### Comparison of change in volume per atom and distance to the site's neighbours across point defects in crystals that contain zirconium

The table below lists the change in volume per atom and distance to the site's neighbours of 18 point defects in crystals that contain zirconium, all calculated with PBEsol in Quantum ESPRESSO 7.5.

<table>
<tr><th>crystal</th><th>crystal structure</th><th>defect</th><th>change in volume (%)</th><th>mean distance to neighbours (Å)</th></tr>
<tr><td>ZrHfAl4C5</td><td>R3m</td><td>20% N</td><td>−2.438</td><td>2.046</td></tr>
<tr><td>ZrHfSi2S2</td><td>P4mm</td><td>Ti-doped, cell of 24 atoms</td><td>−1.438</td><td>2.664</td></tr>
<tr><td>ZrZnNi4</td><td>F-43m</td><td>Ti-doped, cell of 24 atoms</td><td>−1.395</td><td>2.753</td></tr>
<tr><td>ZrV2</td><td>cubic Laves</td><td>12.5% Ti</td><td>−1.138</td><td>2.982</td></tr>
<tr><td>ZrTiInC</td><td>P-6m2</td><td>12.5% V</td><td>−0.751</td><td>2.064</td></tr>
<tr><td>ZrHf3N4</td><td>Pm-3m</td><td>O-doped, cell of 32 atoms</td><td>0.158</td><td>2.345</td></tr>
<tr><td>Zr2NbCN2</td><td>Imm2</td><td>10% O</td><td>0.171</td><td>2.339</td></tr>
<tr><td>ZrSO</td><td>P2_13</td><td>12.5% N</td><td>0.177</td><td>2.079</td></tr>
<tr><td>Li2ZrTeO6</td><td>R3</td><td>Nb-doped, cell of 40 atoms</td><td>0.396</td><td>1.982</td></tr>
<tr><td>Zr4C3N</td><td>R-3m</td><td>B-doped, cell of 32 atoms</td><td>0.641</td><td>2.356</td></tr>
<tr><td>ZrCoBi</td><td>half-Heusler</td><td>25% Fe</td><td>0.829</td><td>2.675</td></tr>
<tr><td>Zr4Pd2O</td><td>Fd-3m</td><td>F-doped, cell of 28 atoms</td><td>0.942</td><td>2.408</td></tr>
<tr><td>BaZrO3</td><td>cubic perovskite</td><td>16.7% N</td><td>2.016</td><td>2.173</td></tr>
<tr><td>ZrHfSi2O8</td><td>I-4m2</td><td>25% Ga</td><td>2.867</td><td>1.812</td></tr>
<tr><td>Mg2ZrO4</td><td>Imma</td><td>La-doped, cell of 28 atoms</td><td>3.741</td><td>2.308</td></tr>
<tr><td>ZrTi2Pb3O9</td><td>Pm</td><td>In-doped, cell of 30 atoms</td><td>3.759</td><td>2.157</td></tr>
<tr><td>ZrHfN2</td><td>P-6m2</td><td>12.5% P</td><td>5.985</td><td>2.583</td></tr>
<tr><td>SrZrO3</td><td>Pnma</td><td>8.33% P</td><td>7.164</td><td>2.520</td></tr>
</table>

We see no consistent pattern between the change in volume per atom and the distance to the site's neighbours among these entries. In this set, ZrHfSi2O8 with 25% Ga has the smallest distance to the site's neighbours, at 1.812 Å, and ZrV2 with 12.5% Ti the largest distance to the site's neighbours, at 2.982 Å.